This section reports the Young's modulus, elastic constant C13 and bulk modulus of 9 crystals of space group R-3m that contain tellurium. The values were computed at the PET-MAD-S 1.6 level using UPET.

| crystal | Young's modulus (GPa) | C13 (GPa) | bulk modulus (GPa) |
|---|---|---|---|
| KScTe2 | 54 | 8.1 | 24 |
| LiSbTe2 | 49 | 17.1 | 30 |
| AlInTe2 | 55 | 27.1 | 40 |
| ZnPbTe2 | 49 | 31.0 | 46 |
| Pb5Te2S3 | 62 | 38.7 | 48 |
| HgGeTe2 | 42 | 35.0 | 49 |
| AlAgTe2 | 64 | 40.1 | 58 |
| AlCuTe2 | 58 | 42.1 | 63 |
| Zn2TeSe | 88 | 44.3 | 68 |

The elastic constant C13 ranges from 8.1 GPa for KScTe2 to 44.3 GPa for Zn2TeSe. In general, the bulk modulus rises with the elastic constant C13, though not in every case. Pb5Te2S3 and HgGeTe2 run against this tendency. Pb5Te2S3 has the higher elastic constant C13 (38.7 GPa against 35.0 GPa), yet its bulk modulus is lower (48 GPa against 49 GPa).